Table of surface energy, work function, density of states near the Fermi level and mean nearest-neighbour distance for films that contain hafnium

This section reports calculated values of the surface energy, work function, density of states near the Fermi level and mean nearest-neighbour distance for 7 films that contain hafnium. All calculations were carried out in the unnamed plane-wave code at the r2SCAN level.

| crystal | crystal structure | film | surface energy (J/m²) | work function (eV) | DOS within 0.2 eV of the Fermi level (states/eV per atom) | mean nearest-neighbour distance (Å) |
|---|---|---|---|---|---|---|
| HfN(001) | rock salt | 13.5 Å | 1.62 | 2.102 | 0.269 | 2.208 |
| ZrHfTiN3(010) | Imm2 | 6.7 Å | 1.55 | 2.293 | 0.368 | 2.156 |
| Hf3CN2(110) | I4/mmm | 4.6 Å | 1.85 | 2.641 | 0.440 | 2.196 |
| Hf3TiC2N2(110) | P4mm | 9.1 Å | 1.58 | 2.902 | 0.185 | 2.150 |
| HfTaNbC3(010) | Imm2 | 4.5 Å | 1.88 | 3.110 | 0.374 | 2.164 |
| ZrHfC2(11-20) | P-6m2 | 6.7 Å | 3.34 | 3.598 | 0.453 | 2.094 |
| Hf2CuPt(110) | P4/mmm | 4.7 Å | 1.77 | 4.074 | 1.119 | 2.654 |

In general, the density of states near the Fermi level is higher where the work function is larger. The trend does not hold for all pairs. The work function of Hf3TiC2N2(110) is larger than that of ZrHfTiN3(010) (2.902 eV against 2.293 eV), but its density of states near the Fermi level is lower (0.185 states/eV per atom against 0.368 states/eV per atom). Taken as a group, the 4 crystals that contain nitrogen have a mean work function of 2.485 eV, against 3.594 eV for the rest of the table. Among the entries, Hf2CuPt(110) has the largest work function, at 4.074 eV, and HfN(001) has the smallest work function, at 2.102 eV.